## Density, net spin moment per atom and mean nearest-neighbour distance of crystals of four elements

For 20 crystals of four elements, the density, net spin moment per atom and mean nearest-neighbour distance were calculated at the PBEsol level using VASP. The results are collected in the following table. Note on the columns: the mean atomic mass is obtained from the formula, not from the calculations.

| crystal | structure | density (g/cm³) | net moment per atom (μB) | mean atomic mass (u) | mean nearest-neighbour distance (Å) |
|---|---|---|---|---|---|
| Ca2ScMnBi4 | P-4m2 | 7.636 | 0.475 | 127 | 3.0777 |
| Fe3NiPtIr | P4mm | 13.515 | 1.728 | 102 | 2.4858 |
| Na5NiSO2 | P4/mmm | 2.380 | 0.111 | 26 | 2.1871 |
| MnSnBiN | P3m1 | 7.764 | 0.965 | 99 | 2.2165 |
| TiCoNiIr | Pmmm | 12.163 | 0.203 | 89 | 2.5802 |
| TiTa2Co8Mo | P3m1 | 11.346 | 0.289 | 81 | 2.4416 |
| Ba2TiMnO6 | P4/mmm | 6.424 | 0.300 | 47 | 2.1125 |
| HfTiNb2O8 | Pmm2 | 7.257 | 0.036 | 45 | 1.9988 |
| ZrTiCr2N4 | P2/m | 6.543 | 0.510 | 37 | 2.0824 |
| BaNbFe2O6 | R3 | 6.031 | 0.013 | 44 | 2.0208 |
| GdBi2ClO4 | P4/mmm | 8.442 | 0.875 | 84 | 2.3893 |
| ZrCr2CN2 | I4mm | 6.609 | 0.584 | 39 | 1.9829 |
| MnCoNi5Pt | Pmmm | 11.107 | 0.970 | 75 | 2.4805 |
| Ti2VWSe8 | Cmm2 | 6.309 | 0.067 | 80 | 2.4483 |
| Al6CoPtIr4 | P4/mmm | 12.396 | 0.023 | 99 | 2.5665 |
| La4FeCuO8 | Cmmm | 6.758 | 0.217 | 57 | 2.1662 |
| Co6Ni2SiGe3 | P3m1 | 9.036 | 0.014 | 60 | 2.3240 |
| Ca2TiMnO6 | P4/mmm | 4.296 | 0.300 | 28 | 2.0277 |
| CrReW2O12 | Imm2 | 6.162 | 0.028 | 50 | 1.7852 |
| Li2Mn3CoO8 | R3m | 4.614 | 0.428 | 26 | 1.8847 |

The net spin moment per atom ranges from 0.013 μB for BaNbFe2O6 to 1.728 μB for Fe3NiPtIr. The density and the net spin moment per atom show no clear relation in this table.